Listed below are the band gap, ionisation energy and electron affinity of 13 films that contain tellurium. All values were calculated with r2SCAN using VASP 6.6.1. All structures had been relaxed with LDA before the values were calculated.

```
crystal           crystal structure                     film  band gap (eV)  ionisation energy (eV)  electron affinity (eV)
CdTe(110)               zinc blende                   11.4 Å          1.853                     5.4                     3.6
Hg2TeSe(11-20)                 P3m1                    4.4 Å          1.823                     5.4                     3.6
ZnTe(110)               zinc blende                   10.6 Å          2.042                     5.3                     3.3
ZnCd2Hg3Te6(010)                 Cm                   13.5 Å          1.296                     5.2                     3.9
Cd3TeSe2(10-10)                   –  11 Å, Te at the surface          1.182                     5.2                     4.0
Sb4Te3S3(010)                  C2/m                    8.2 Å          1.001                     5.0                     4.0
Pb3TeSeS(11-20)                P3m1                    8.6 Å          1.294                     4.8                     3.5
MgZn2TeS2(010)                    –  12 Å, Te at the surface          1.698                     4.7                     3.0
Ge5Te4S(010)                     Cm                    4.1 Å          0.649                     4.6                     3.9
Fe3Te2S4(001)                     –   8 Å, Te at the surface          0.380                     4.6                     4.2
Sc2GeTe3Se(010)                Imm2                    5.7 Å          0.483                     4.5                     4.1
Sc2GeTe2Se2(100)               Imm2                    8.3 Å          0.495                     4.5                     4.0
SnPb2TeSe2(110)              I4/mmm                   12.2 Å          0.426                     3.8                     3.4
```

A tendency is seen for the band gap to be larger in crystals whose ionisation energy is higher. This does not hold for Cd3TeSe2(10-10) and MgZn2TeS2(010). The ionisation energy of Cd3TeSe2(10-10) is higher, 5.2 eV against 4.7 eV, while its band gap is smaller, 1.182 eV against 1.698 eV. A band gap of 2.042 eV is calculated for ZnTe(110), the largest value in the table. The smallest, 0.380 eV, belongs to Fe3Te2S4(001).